Here are 7 crystals of space group P-3m1, and for each one we've got the maximum zone-centre phonon frequency without LO shift and elastic constant C12, computed with SevenNet-0 using SevenNet.

```
crystal,"max. phonon at Γ, no LO shift (cm⁻¹)",C12 (GPa)
Ti2CrWN4,743.5,386
Zr6C5N,651.0,137
Ti4V2CN,589.6,121
MgMn2F6,385.5,74
ZnPb2Te3,120.9,50
Ce2TeS2,221.9,48
Sr2ZrGeS6,365.2,34
```

Roughly speaking, crystals with a higher elastic constant C12 tend to have a higher maximum zone-centre phonon frequency without LO shift too. ZnPb2Te3 and Sr2ZrGeS6 don't follow the trend. The elastic constant C12 of ZnPb2Te3 is 50 GPa, that of Sr2ZrGeS6 34 GPa, yet ZnPb2Te3 has the lower maximum zone-centre phonon frequency without LO shift: 120.9 cm⁻¹ against 365.2 cm⁻¹. The highest maximum zone-centre phonon frequency without LO shift in the table belongs to Ti2CrWN4, at 743.5 cm⁻¹, and the lowest to ZnPb2Te3, at 120.9 cm⁻¹. Averaged over the 3 crystals that contain nitrogen, maximum zone-centre phonon frequency without LO shift comes to 661.4 cm⁻¹. For all the others it's 273.4 cm⁻¹.